# Computed formation energy, bulk modulus, mean nearest-neighbour distance and density of crystals that contain titanium

This file holds formation energy, bulk modulus, mean nearest-neighbour distance and density for 10 crystals that contain titanium. The values come from rVV10 calculations run in the unnamed code.

```
crystal     structure  formation energy (eV/atom)  bulk modulus (GPa)  mean nearest-neighbour distance (Å)  density (g/cm³)
Ti2Te2C        I4/mmm                       −0.44                  46                               2.4015              5.2
Ba2TiRuO6      P4/mmm                       −2.68                 162                               2.1732              6.6
TiSnPb2O6        P4mm                       −2.02                  74                               2.0696              7.8
TiSn2Te2S4       C2/m                       −0.54                  29                               2.6065              4.7
TiMo3S8         P-6m2                       −1.04                  55                               2.4392              4.4
TiMo3Se8        P-6m2                       −0.67                  48                               2.5749              6.2
TiSnSe2S2        P3m1                       −0.79                  37                               2.5868              4.6
TiGeSe4          P2/m                       −0.56                  38                               2.5933              5.1
TiSn2Se2S4       C2/m                       −0.66                  37                               2.5718              4.5
Ti2Se2C        I4/mmm                       −0.66                  52                               2.3128              4.5
```

The bulk modulus is highest for Ba2TiRuO6 and lowest for TiSn2Te2S4. The values are 162 GPa and 29 GPa. The table shows a trend. Where the mean nearest-neighbour distance is larger, the bulk modulus is mostly lower. The trend does not hold for TiGeSe4 and TiSn2Se2S4. Mean nearest-neighbour distance: 2.5933 Å for TiGeSe4, 2.5718 Å for TiSn2Se2S4. Bulk modulus: 38 GPa for TiGeSe4, 37 GPa for TiSn2Se2S4. So TiGeSe4 has the larger mean nearest-neighbour distance, but its bulk modulus is higher.